### Table of Young's modulus, mean nearest-neighbour distance and transverse speed of sound for crystals that contain niobium

The table below lists Young's modulus, mean nearest-neighbour distance and transverse speed of sound for 10 crystals that contain niobium, calculated with SevenNet-0 in SevenNet 0.13.0.

| crystal | structure | Young's modulus (GPa) | mean nearest-neighbour distance (Å) | transverse speed of sound (km/s) |
|---|---|---|---|---|
| KEuHfNbO6 | P4_2/mmc | 233.9 | 2.1998 | 3.707 |
| TaNbC2 | Fd-3m | 349.9 | 2.2409 | 3.500 |
| TaNbV2O10 | P4 | 105.7 | 1.7636 | 2.986 |
| Ca2TiNbO6 | Pmm2 | 121.8 | 2.0454 | 3.319 |
| Ta3Nb2C5 | C2/m | 347.1 | 2.2325 | 3.384 |
| Ba2NbO4 | I4/mmm | 102.8 | 2.2534 | 2.551 |
| TiNbO4 | Imm2 | 42.2 | 1.9169 | 2.207 |
| Ta4NbC5 | R-3m | 339.7 | 2.2357 | 3.164 |
| TaNbAg2O6 | R3 | 54.7 | 2.0393 | 1.582 |
| Na2NbSbO6 | Fm-3m | 241.8 | 2.1555 | 4.532 |

In most pairs of crystals, the one with the higher Young's modulus also has the higher transverse speed of sound. TaNbC2 and Na2NbSbO6 go against this tendency. TaNbC2 has the higher Young's modulus (349.9 GPa against 241.8 GPa), yet its transverse speed of sound is lower (3.500 km/s against 4.532 km/s). The transverse speed of sound is highest for Na2NbSbO6, with 4.532 km/s, and lowest for TaNbAg2O6, with 1.582 km/s.